The 9 crystals of four elements in the table below are compared by their band gap, volume per atom and density, which were computed with SIESTA 5.4.2 at the vdW-DF-C09 level. The mean atomic mass is included for comparison, and it is obtained from the chemical formula rather than from the calculations.

\begin{tabular}{lrrrr}
\hline
crystal & band gap (eV) & volume per atom (Å³) & density (g/cm³) & mean atomic mass (u) \\
\hline
LaLuAl2O6 (R3) & 4.860 & 10.54 & 7.3 & 46 \\
BaNa2SiSe4 (I-42m) & 2.445 & 27.47 & 4.0 & 66 \\
LuScIn2N4 (P2/m) & 1.548 & 12.53 & 8.4 & 63 \\
MgZn3Ge2O8 (R-3m) & 1.490 & 10.44 & 5.6 & 35 \\
Al7InAs3P5 (Cm) & 1.409 & 22.40 & 3.2 & 43 \\
ZrTiSeS3 (P3m1) & 0.000 & 20.54 & 4.2 & 52 \\
TaNbW2Te8 (P-6m2) & 0.000 & 25.49 & 9.0 & 139 \\
Sc2BiSbS4 (C2) & 0.000 & 23.85 & 4.8 & 69 \\
CoPtRu2Si8 (R3m) & 0.000 & 14.78 & 6.4 & 57 \\
\hline
\end{tabular}

In most cases, the crystals with a larger volume per atom are also the ones whose mean atomic mass is higher, so the two properties tend to rise together. Not all crystals fit this pattern, as the case of Al7InAs3P5 and LuScIn2N4 shows: the volume per atom of Al7InAs3P5 is larger (22.40 Å³ against 12.53 Å³), while its mean atomic mass is lower (43 u against 63 u). At 27.47 Å³, the volume per atom of BaNa2SiSe4 is the largest in the table, whereas MgZn3Ge2O8 has the smallest volume per atom, with 10.44 Å³.